**Ionisation energy and mean nearest-neighbour distance, computed for films with (11-20) faces**

Below you'll find the ionisation energy and mean nearest-neighbour distance of 9 films with (11-20) faces. Everything was calculated in SIESTA at the AM05 level.

| crystal | crystal structure | film | ionisation energy (eV) | mean nearest-neighbour distance (Å) |
|---|---|---|---|---|
| CsClO3(11-20) | R3m | 9.5 Å | 6.2 | 1.860 |
| TiHgN2(11-20) | P3m1 | 6.9 Å | 4.1 | 1.920 |
| CdSiP2(11-20) | – | 8 Å, P at the surface | 5.0 | 2.285 |
| ZnHgS2(11-20) | R3m | 4.0 Å | 5.7 | 2.329 |
| Cd2Si2SbP3(11-20) | – | 8 Å, Sb at the surface | 4.6 | 2.337 |
| RbLaO2(11-20) | R-3m | 7.5 Å | 2.8 | 2.396 |
| Cd2SeS(11-20) | P3m1 | 8.4 Å | 6.0 | 2.531 |
| Hg2TeS(11-20) | R3m | 6.6 Å | 5.1 | 2.589 |
| GaIn2Sb3(11-20) | P3m1 | 9.0 Å | 4.4 | 2.751 |

Between mean nearest-neighbour distance and ionisation energy there's no clear relation in this table. Of all the crystals listed, GaIn2Sb3(11-20) comes out with the largest mean nearest-neighbour distance, 2.751 Å, while CsClO3(11-20) has the smallest, 1.860 Å.